Chlorine vacancies: calculated maximum shift of a host atom and outward shift of the neighbours

The table below collects the calculated maximum shift of a host atom and outward shift of the neighbours of 19 chlorine vacancies, obtained with MACE-MPA-0+D3(BJ) in MACE 0.3.16.

| crystal | crystal structure | defect | max. shift of a host atom (Å) | mean outward shift of neighbours (Å) |
|---|---|---|---|---|
| LiCl | rock salt | Cl vacancy, cell of 31 atoms | 0.2 | 0.19 |
| Zr4BrN4Cl3 | – | Cl vacancy (site 1 of 2), sheet, cell of 35 atoms | 0.1 | 0.11 |
| Rb2ZnNiCl6 | P-3m1 | Cl vacancy, cell of 29 atoms | 0.3 | 0.23 |
| CsK3Cl4 | Pm-3m | Cl vacancy (next to 6 K), cell of 31 atoms | 0.1 | 0.14 |
| ScAlCl6 | R3 | Cl vacancy (site 2 of 2), cell of 31 atoms | 0.4 | 0.35 |
| RbNiCl3 | P6_3/mmc | Cl vacancy, cell of 29 atoms | 0.1 | 0.14 |
| Cd2PCl | R3m | Cl vacancy, cell of 27 atoms | 0.8 | -0.65 |
| Nb2Br5Cl3 | Cm | Cl vacancy (site 2 of 3), cell of 29 atoms | 0.3 | 0.26 |
| CdCl2 | R-3m | Cl vacancy, cell of 47 atoms | 0.3 | 0.26 |
| BiTeCl | P6_3mc | Cl vacancy, cell of 23 atoms | 0.2 | -0.13 |
| Mg2BrCl3 | P3m1 | Cl vacancy (site 3 of 3), cell of 23 atoms | 0.1 | 0.11 |
| HfNCl | Pmmn | Cl vacancy, cell of 23 atoms | 0.1 | 0.10 |
| ZrCl4 | P2/c | Cl vacancy (2-fold site), cell of 29 atoms | 0.3 | 0.25 |
| CaCl2 | fluorite | Cl vacancy, cell of 23 atoms | 0.2 | 0.11 |
| ZrI2Cl2 | P2/c | Cl vacancy, cell of 29 atoms | 0.4 | 0.25 |
| MgCl2 | CdI2 type | Cl vacancy, cell of 26 atoms | 0.2 | 0.19 |
| AgCl | rock salt | Cl vacancy, cell of 31 atoms | 0.7 | -0.69 |
| BiCl | C2/m | Cl vacancy (site 2 of 2), cell of 23 atoms | 0.3 | -0.10 |
| KLaCl4 | R-3m | Cl vacancy (4-fold site), cell of 23 atoms | 0.4 | 0.29 |

No clear connection between the outward shift of the neighbours and the maximum shift of a host atom appears in these data. Between the Cl vacancy in AgCl and the Cl vacancy in ScAlCl6 lies the full spread in outward shift of the neighbours, from -0.69 Å to 0.35 Å.